We computed the minimum direct gap and effective hole mass of 6 sheets that contain molybdenum with LDA in GPAW. The values are listed below. Before these calculations, the structures were relaxed with a different method, PBE+D3(BJ).

| crystal | form | minimum direct gap (eV) | hole mass (mₑ) |
|---|---|---|---|
| Mo2TeSeS2 | 2 layers | 0.65 | 1.378 |
| Mo2Se3S | 3 layers | 1.10 | 0.956 |
| W2MoSe2S4 | 2 layers | 1.38 | 0.910 |
| MoSe2 | single layer | 1.53 | 0.664 |
| WMoS4 | 2 layers | 1.64 | 0.958 |
| WMo2Se2S4 | single layer | 1.71 | 0.553 |

The effective hole mass is largest for Mo2TeSeS2 (1.378 mₑ) and smallest for WMo2Se2S4 (0.553 mₑ). In most cases, a larger effective hole mass goes together with a smaller minimum direct gap. The trend does not hold for WMoS4 and W2MoSe2S4. Although WMoS4 has the larger effective hole mass of the two (0.958 mₑ against 0.910 mₑ), its minimum direct gap is larger than that of W2MoSe2S4 (1.64 eV against 1.38 eV).